# Ionisation energy and minimum direct gap for a set of single layers

The table below lists the ionisation energy and minimum direct gap of 8 single layers, all of which were calculated with PBE0@PBE in GPAW 26.7.0. All calculations start from structures that had previously been relaxed with PBEsol.

```
crystal	ionisation energy (eV)	minimum direct gap (eV)
GeSb2Te4	5.23	1.57
AlBSb2	5.39	2.12
MoS2	6.44	2.98
NbSeSCl2	5.93	3.04
PbI2	7.14	4.29
CdBr2	8.40	5.28
PbCl2	8.29	5.44
BN	7.00	6.85
```

There is a general tendency for the minimum direct gap to be larger where the ionisation energy is higher, even if not every crystal follows it. This tendency does not hold everywhere. CdBr2 has a higher ionisation energy than BN (8.40 eV against 7.00 eV), yet its minimum direct gap of 5.28 eV is smaller than the 6.85 eV of BN. The ionisation energy ranges from 5.23 eV for GeSb2Te4 up to 8.40 eV for CdBr2.